Here are 11 crystals that contain indium with their formation energy, volume per atom and density. None of these numbers were measured. They come from PET-MAD-S 1.6 calculations run in UPET. The mean atomic mass is bookkeeping. It follows from the formula of each crystal.

<table>
<tr><th>crystal</th><th>formation energy (eV/atom)</th><th>mean atomic mass (u)</th><th>volume per atom (Å³)</th><th>density (g/cm³)</th></tr>
<tr><td>In3Ag3SnSb (Pm)</td><td>0.040</td><td>113.57</td><td>23.8</td><td>7.91</td></tr>
<tr><td>GaIn3Sb3P (R3m)</td><td>-0.228</td><td>101.30</td><td>30.9</td><td>5.44</td></tr>
<tr><td>InGe (NiAs type)</td><td>0.264</td><td>93.72</td><td>24.0</td><td>6.47</td></tr>
<tr><td>InAgS2 (I-42d)</td><td>-0.592</td><td>71.70</td><td>24.6</td><td>4.84</td></tr>
<tr><td>Ga6In2As5N3 (Pm)</td><td>-0.218</td><td>66.54</td><td>18.9</td><td>5.84</td></tr>
<tr><td>LiIn (R-3m)</td><td>-0.248</td><td>60.88</td><td>21.0</td><td>4.82</td></tr>
<tr><td>Li4InCuSn2 (R-3m)</td><td>-0.249</td><td>55.44</td><td>17.3</td><td>5.31</td></tr>
<tr><td>Al5Ga2InAs6N2 (Pm)</td><td>-0.520</td><td>54.17</td><td>19.6</td><td>4.58</td></tr>
<tr><td>YScInN3 (C2/m)</td><td>-1.366</td><td>48.45</td><td>12.9</td><td>6.24</td></tr>
<tr><td>Sc3InN4 (P4/mmm)</td><td>-1.640</td><td>38.21</td><td>11.6</td><td>5.46</td></tr>
<tr><td>Al5InN6 (P2/m)</td><td>-1.121</td><td>27.81</td><td>9.0</td><td>5.12</td></tr>
</table>

- The volume per atom ranges from 9.0 Å³ for Al5InN6 up to 30.9 Å³ for GaIn3Sb3P.
- In most cases, the crystal with the higher mean atomic mass also has the larger volume per atom.
- The tendency does not hold for In3Ag3SnSb and InAgS2. With 113.57 u against 71.70 u, In3Ag3SnSb has the higher mean atomic mass, but with 23.8 Å³ against 24.6 Å³, its volume per atom is smaller.
- 5 crystals in the table contain nitrogen. Their mean volume per atom is 14.4 Å³. For the rest, it is 23.6 Å³.